## Table of crystals that contain iridium with elastic constant C44 and basal-plane Drude plasma energy

Here are 8 crystals that contain iridium with their elastic constant C44 and basal-plane Drude plasma energy. These values come from PBE calculations run in VASP 6.6.1.

| crystal | structure | C44 (GPa) | basal-plane Drude plasma energy (eV) |
|---|---|---|---|
| Al3RhIr2 | P4/mmm | 120 | 4.3 |
| AlIr | CsCl type | 127 | 4.3 |
| Al2RhIr | P4/mmm | 118 | 4.6 |
| Al2CuIr | P4/mmm | 108 | 5.0 |
| AlCo2Ir | P4/mmm | 176 | 5.2 |
| AlAgPtIr | P4mm | 65 | 6.1 |
| CuIr | WC type | 54 | 6.6 |
| PdIr | P4/mmm | 145 | 7.5 |

In this table I can't see any clear relation between elastic constant C44 and basal-plane Drude plasma energy.